The table brings together 15 crystals of space group Cmmm that contain tungsten and their mean nearest-neighbour distance and formation energy, every figure the result of a calculation with r2SCAN, run in VASP.

| crystal | mean nearest-neighbour distance (Å) | formation energy (eV/atom) |
|---|---|---|
| AlW7 | 2.72 | 0.00 |
| WSO6 | 1.69 | -1.29 |
| VW3O8 | 1.95 | -2.25 |
| Hf2VWO8 | 1.98 | -3.11 |
| AlWSe4 | 2.48 | -0.38 |
| Nb3WO8 | 1.99 | -2.60 |
| TaW4Mo3 | 2.73 | -0.04 |
| WMoO4 | 1.97 | -2.06 |
| Ti3TaW4 | 2.73 | 0.01 |
| TaW5 | 2.74 | -0.04 |
| TiW7 | 2.74 | -0.02 |
| W3S7O2 | 2.20 | -0.35 |
| V3WO8 | 1.92 | -2.60 |
| WMoS4 | 2.38 | -0.54 |
| Ta3WO8 | 2.00 | -2.61 |

A higher formation energy tends to go with a larger mean nearest-neighbour distance in this table. One pair that breaks the pattern is WSO6 and Ta3WO8. Although WSO6 has a higher formation energy (-1.29 eV/atom, compared with -2.61 eV/atom for Ta3WO8), its mean nearest-neighbour distance is smaller (1.69 Å, compared with 2.00 Å). The same thing happens with AlW7 and TaW5, whose formation energies are 0.00 eV/atom and -0.04 eV/atom respectively. Despite the higher formation energy, AlW7 ends up with a mean nearest-neighbour distance of 2.72 Å, which is smaller than the 2.74 Å of TaW5. The 8 crystals that contain oxygen have a mean formation energy of -2.11 eV/atom, against -0.14 eV/atom for the rest.